Calculations with vdW-DF-C09 in SIESTA 5.4.2 supplied the density and volume per atom shown for the 16 crystals that contain selenium in this table. The column of mean atomic masses is derived from the formulas and is independent of the calculations.

```
crystal     structure  density (g/cm³)  volume per atom (Å³)  mean atomic mass (u)
Sb2Se3           R-3m             5.91                  27.0                 96.09
MoSeS           P-6m2             6.10                  18.8                 68.99
Hf3TiSe5S3       P3m1             6.55                  22.7                 89.53
Ti2TeSe2S          Cm             5.23                  21.9                 68.89
GeBiSbSe4       I-4m2             6.27                  27.2                102.75
Au3AsSe4        I-42m             7.69                  26.5                122.71
ReWSe2S2         P3m1             8.82                  18.6                 98.69
In4Se3S          P3m1             5.31                  28.5                 91.03
Sb10Se3          R-3m             6.31                  29.5                111.89
Zn5SeS4           R3m             4.35                  20.4                 53.41
GeSb2Se4        I-4m2             5.69                  26.4                 90.29
GaIn7GeSe7       P3m1             5.56                  28.0                 93.68
Cs2HgSe       Heusler             6.29                  36.0                136.35
Cd2SeS         P4/mmm             6.56                  21.3                 83.96
Nb2SeS3          P3m1             5.13                  19.5                 60.16
ZrHfSe4         P-4m2             6.89                  23.5                 97.60
```

The volume per atom ranges from 18.6 Å³ for ReWSe2S2 to 36.0 Å³ for Cs2HgSe. The volume per atom and the mean atomic mass move largely in step, and a higher mean atomic mass is found mostly among the crystals whose volume per atom is larger.

Not every pair follows it, however. For Hf3TiSe5S3 the volume per atom is 22.7 Å³ and for ReWSe2S2 it is 18.6 Å³, so Hf3TiSe5S3 has the larger volume per atom, but its mean atomic mass of 89.53 u is lower than the 98.69 u found for ReWSe2S2. Taking only the 8 crystals that contain sulfur, the volume per atom averages 21.5 Å³, whereas the others average 28.0 Å³.